**Elemental crystals: density of states near the Fermi level and elastic constant C11**

Calculations with PBEsol, run in GPAW, supply the density of states near the Fermi level and elastic constant C11 of the 11 elemental crystals in the table.

| crystal | structure | DOS within 0.2 eV of the Fermi level (states/eV per atom) | C11 (GPa) |
|---|---|---|---|
| Zr | bcc | 1.64 | 90.2 |
| Ba | fcc | 1.64 | 10.3 |
| Sc | bcc | 2.52 | 54.6 |
| Li | fcc | 0.50 | 16.2 |
| Al | hcp | 0.43 | 122.4 |
| La | fcc | 1.77 | 43.0 |
| Na | hcp | 0.46 | 12.9 |
| Mg | bcc | 0.43 | 35.6 |
| Ni | hcp | 1.97 | 386.0 |
| Cs | bcc | 1.27 | 2.3 |
| Si | I4/mmm | 0.40 | 140.4 |

Across the table, the density of states near the Fermi level and the elastic constant C11 appear unrelated. The density of states near the Fermi level ranges from 0.40 states/eV per atom for Si to 2.52 states/eV per atom for Sc.